## Poisson's ratio and shear modulus of crystals that contain rhodium

Calculations with r2SCAN in the unnamed code gave the Poisson's ratio and shear modulus of the 10 crystals that contain rhodium listed here. The column for mean atomic mass was derived from the chemical formula, not calculated.

| crystal | structure | mean atomic mass (u) | Poisson's ratio | shear modulus (GPa) |
|---|---|---|---|---|
| TaRh3 | Cu3Au type | 122 | 0.259 | 164.2 |
| Rh3Ru | Cu3Au type | 102 | 0.247 | 180.6 |
| NbRh3 | Cu3Au type | 100 | 0.258 | 157.9 |
| VRh3 | Cu3Au type | 90 | 0.245 | 171.5 |
| TiNbRhMo | F-43m | 85 | 0.309 | 94.2 |
| Ta2Al5Rh | P4/mmm | 75 | 0.274 | 83.0 |
| ScRh | CsCl type | 74 | 0.328 | 58.4 |
| Al5RhWMo | P4/mmm | 65 | 0.314 | 72.6 |
| Al4RhRu3 | Im-3m | 64 | 0.273 | 117.3 |
| Al4Ni3Rh | P4/mmm | 48 | 0.317 | 77.1 |

A higher Poisson's ratio generally went together with a lower shear modulus. TaRh3 was an exception when compared with NbRh3. Its Poisson's ratio was higher, 0.259 against 0.258, and yet its shear modulus was higher, 164.2 GPa against 157.9 GPa. For VRh3 0.245, NbRh3 0.258, TaRh3 0.259, in which one element moved down its group, the Poisson's ratio went up at every step. The calculated Poisson's ratio was highest for ScRh (0.328) and lowest for VRh3 (0.245).